### Computed values of effective electron mass and effective hole mass for single layers that contain selenium

The table lists the effective electron mass and effective hole mass of 14 single layers that contain selenium, calculated with r2SCAN+D3(BJ) in the unnamed plane-wave code.

| crystal | electron mass (mₑ) | hole mass (mₑ) |
|---|---|---|
| BiSbTeSe2 | 0.12 | 0.49 |
| Sb4Se3S3 | 0.16 | 0.46 |
| Ga2TeSe | 0.17 | 0.20 |
| InSe | 0.20 | 3.76 |
| In2Se3 | 0.22 | 0.45 |
| In2SeS | 0.23 | 3.90 |
| Al2Se5 | 0.32 | 1.65 |
| Zr2HfSe6 | 0.40 | 0.20 |
| WMoSe2S2 | 0.42 | 0.49 |
| WMoSe3S | 0.43 | 0.51 |
| Hg3AsSe3SI | 0.43 | 0.53 |
| ZnSnSe2 | 0.44 | 0.25 |
| MoTeSe | 0.58 | 0.76 |
| AsSe2 | 0.81 | 0.43 |

With 0.81 mₑ, AsSe2 has the largest effective electron mass of all, while the effective electron mass of BiSbTeSe2, 0.12 mₑ, is the smallest in the table. The table shows no clear relation between effective hole mass and effective electron mass. The 3 crystals that contain indium have a mean effective electron mass of 0.22 mₑ, the others one of 0.39 mₑ.